**Films with (001) faces that contain tellurium: ionisation energy, electron affinity and surface energy**

Calculations with PBEsol in VASP gave ionisation energy, electron affinity and surface energy for 10 films with (001) faces that contain tellurium. The results are listed below.

```
crystal       crystal structure    film  ionisation energy (eV)  electron affinity (eV)  surface energy (J/m²)
GeTe(001)             rock salt  10.7 Å                     4.7                   4.188                   0.38
Cs2Te(001)                 Pnma  17.1 Å                     3.1                   1.356                   0.18
LiScTe4(001)             P2_1/c  13.9 Å                     4.9                   4.402                   0.33
RuTe2(001)                 Pa-3   9.6 Å                     4.8                   4.394                   1.04
BaTeO3(001)              P2_1/m  20.3 Å                     5.1                   2.674                   0.19
PbTe(001)             rock salt   6.4 Å                     4.5                   3.362                   0.19
SnTe2(001)                 Pa-3  14.9 Å                     4.2                   3.997                   0.15
TeO2(001)              P4_12_12   5.6 Å                     5.9                   4.867                   0.97
SnTe(001)             rock salt   9.4 Å                     4.1                   3.916                   0.28
PdPtTe4(001)             P2_1/c   6.6 Å                     4.8                   4.625                   0.34
```

RuTe2(001) has the highest surface energy in the table, 1.04 J/m². The lowest surface energy belongs to SnTe2(001), with 0.15 J/m². Where the electron affinity is larger, the surface energy is mostly higher too. SnTe2(001) and BaTeO3(001) break the trend. The electron affinity is larger for SnTe2(001) (3.997 eV) than for BaTeO3(001) (2.674 eV). The surface energy is lower for SnTe2(001) (0.15 J/m²) than for BaTeO3(001) (0.19 J/m²). LiScTe4(001) and GeTe(001) form a further exception. LiScTe4(001) has the larger electron affinity (4.402 eV, with 4.188 eV for GeTe(001)). Its surface energy is nevertheless lower (0.33 J/m², with 0.38 J/m² for GeTe(001)). Compare LiScTe4(001) and RuTe2(001). The electron affinity is 4.402 eV and 4.394 eV, nearly equal. The surface energy is 0.33 J/m² and 1.04 J/m², clearly different.